Band gaps across crystals of space group R-3m that contain fluorine

Below are the band gaps of 7 crystals of space group R-3m that contain fluorine. None of these numbers are measured. They come from HSE06@PBE calculations done in GPAW. Before these calculations, the structures had been relaxed with a different method, LDA. Keep in mind that the average atomic mass is simply worked out from the formula and involves no calculation of the crystal.

| crystal | band gap (eV) | mean atomic mass (u) |
|---|---|---|
| NaGaF4 | 6.77 | 28.12 |
| NaYF4 | 9.29 | 31.31 |
| NaInF4 | 6.64 | 35.63 |
| LiBiF4 | 5.83 | 48.65 |
| NaTlF4 | 4.67 | 50.56 |
| NaBiF4 | 6.05 | 51.33 |
| AgBiF4 | 4.22 | 65.47 |

Crystals with a larger band gap tend to have a lower mean atomic mass, though this is a tendency rather than a strict rule. An example that does not fit is NaYF4 against NaGaF4: 9.29 eV against 6.77 eV in band gap, but 31.31 u against 28.12 u in mean atomic mass, so the mean atomic mass of NaYF4 is higher. In NaGaF4 6.77 eV, NaInF4 6.64 eV, NaTlF4 4.67 eV, where only one element moves down its group, the band gap goes down at each step.